Here are 10 crystals that contain zirconium with their mean nearest-neighbour distance, density and density of states near the Fermi level. The values come from SOGGA calculations run in VASP. The mean atomic mass column isn't a calculated result. It follows directly from the formula.

```
crystal,mean nearest-neighbour distance (Å),mean atomic mass (u),density (g/cm³),DOS within 0.2 eV of the Fermi level (states/eV per atom)
ZrSn2 (Cmcm),2.95,110,8.23,0.36
ZrPt8 (I4/mmm),2.77,184,20.00,0.90
ZrGa2 (Cmcm),2.73,77,7.21,0.60
ZrTa3C4 (Cmmm),2.22,85,12.56,0.29
ZrSe (NiAs type),2.72,85,7.41,0.34
ZrNb3C4 (Cmmm),2.23,52,7.68,0.35
ZrTi3C4 (Cmmm),2.17,35,5.55,0.15
ZrGe2 (Cmcm),2.67,79,7.46,0.26
ZrHf2CN2 (Imm2),2.25,81,11.52,0.26
ZrHf3C4 (Cmmm),2.30,84,11.42,0.14
```

On the whole, density of states near the Fermi level goes up with mean nearest-neighbour distance: where the mean nearest-neighbour distance is larger, the density of states near the Fermi level tends to be higher too. ZrGe2 and ZrNb3C4 go against this. ZrGe2 has the larger mean nearest-neighbour distance of the two (2.67 Å against 2.23 Å), yet its density of states near the Fermi level is lower: 0.26 states/eV per atom against 0.35 states/eV per atom. Of all the crystals here, ZrTi3C4 has the smallest mean nearest-neighbour distance, 2.17 Å, and ZrSn2 the largest, 2.95 Å.